## Calculated density and c/a ratio of crystals of two elements

Values of density and c/a ratio for 9 crystals of two elements are given below. They were calculated with the unnamed plane-wave code at the r2SCAN level. Unlike the other columns, the mean atomic mass follows directly from the formula.

```
crystal,density (g/cm³),c/a,mean atomic mass (u)
TaN (P-6m2),15.03,0.983,97.5
Hf3Ge2 (P4/mbm),12.06,0.520,136.1
CoSn (P6/mmm),8.88,0.799,88.8
InN (wurtzite),6.86,1.613,64.4
MoSi2 (P6_222),6.33,1.435,50.7
CdSe (wurtzite),5.51,1.631,95.7
V2O3 (corundum),4.97,2.816,30.0
TiB2 (P6/mmm),4.52,1.065,23.2
SiC (wurtzite),3.22,1.642,20.0
```

Where the c/a ratio is larger, the density is mostly lower. Compare InN with TiB2. The c/a ratio is 1.613 for InN and 1.065 for TiB2. The density is 6.86 g/cm³ for InN and 4.52 g/cm³ for TiB2, so InN has the higher density despite its larger c/a ratio. V2O3 and Hf3Ge2 mark the two ends of the c/a ratio range. The value is 2.816 for V2O3 and 0.520 for Hf3Ge2.